### Results for crystals of four elements: volume per atom, maximum atomic spin moment and density

Listed below are 6 crystals of four elements together with their volume per atom, maximum atomic spin moment and density. Each value comes from a calculation with PBE in the unnamed code.

| crystal | volume per atom (Å³) | max. spin moment of an atom (μB) | density (g/cm³) |
|---|---|---|---|
| Li4MnCo3O8 (C2/m) | 8.442 | 2.99 | 4.763 |
| Fe2P3H3O9 (P6_3/m) | 13.043 | 3.80 | 2.633 |
| FeCuRh2F12 (P-1) | 12.885 | 3.79 | 4.456 |
| HfCoNiSi2 (I-4m2) | 13.558 | 0.52 | 8.629 |
| CoNi2Cu3Rh2 (Fmm2) | 12.263 | 1.74 | 9.695 |
| MgCoAgSb (Pmn2_1) | 17.459 | 0.27 | 7.439 |

The largest maximum atomic spin moment in the table belongs to Fe2P3H3O9 (3.80 μB), and the smallest belongs to MgCoAgSb (0.27 μB). The density and the maximum atomic spin moment mostly move in opposite directions. A crystal with a higher density usually has a smaller maximum atomic spin moment. Compare CoNi2Cu3Rh2 and MgCoAgSb: the density is higher for CoNi2Cu3Rh2 (9.695 g/cm³ as opposed to 7.439 g/cm³), yet the maximum atomic spin moment of CoNi2Cu3Rh2 is larger, at 1.74 μB against 0.27 μB.